### Density and mean nearest-neighbour distance of crystals that contain titanium

Using MACE 0.3.16 with MACE-MPA-0, we computed the density and mean nearest-neighbour distance of 12 crystals that contain titanium. The results are listed in the table. No calculation was needed for the mean atomic mass, as it was obtained from the formula of each crystal.

| crystal | structure | density (g/cm³) | mean nearest-neighbour distance (Å) | mean atomic mass (u) |
|---|---|---|---|---|
| BaTiB2O6 | R-3 | 4.045 | 1.5831 | 30.3 |
| Ti2WMoSi8 | C222 | 6.058 | 2.5297 | 50.0 |
| TiTaNb2O8 | Pmmm | 6.311 | 2.0166 | 45.2 |
| Hf3TiS8 | P-4m2 | 5.826 | 2.4966 | 70.0 |
| BaSrZrTiO6 | I-4 | 5.534 | 2.1627 | 46.0 |
| TiNbNi2Si4 | P2/m | 5.662 | 2.4123 | 46.3 |
| KLaTiO4 | P4/nmm | 4.702 | 2.1285 | 41.4 |
| BaCaZrTiO6 | F-43m | 5.026 | 2.1728 | 41.2 |
| ScTiIn2O6 | I4/m | 5.567 | 2.0630 | 41.8 |
| HfTiSn2O8 | P3m1 | 2.844 | 1.8842 | 49.3 |
| ZrTiCrN3 | P3m1 | 6.483 | 2.1192 | 38.9 |
| TiCu3O4 | P2/m | 5.222 | 1.8833 | 37.8 |

The largest mean nearest-neighbour distance in the table was found for Ti2WMoSi8, at 2.5297 Å, while the smallest mean nearest-neighbour distance was that of BaTiB2O6, at 1.5831 Å. When the crystals were compared, those with a higher mean atomic mass mostly also had a larger mean nearest-neighbour distance. The trend was broken by HfTiSn2O8 and BaCaZrTiO6: although the mean atomic mass of HfTiSn2O8 (49.3 u) was higher than that of BaCaZrTiO6 (41.2 u), its mean nearest-neighbour distance (1.8842 Å) was smaller than that of BaCaZrTiO6 (2.1728 Å). For Ti2WMoSi8 and HfTiSn2O8, the mean atomic mass was nearly equal, 50.0 u against 49.3 u, yet the mean nearest-neighbour distance differed clearly, 2.5297 Å against 1.8842 Å.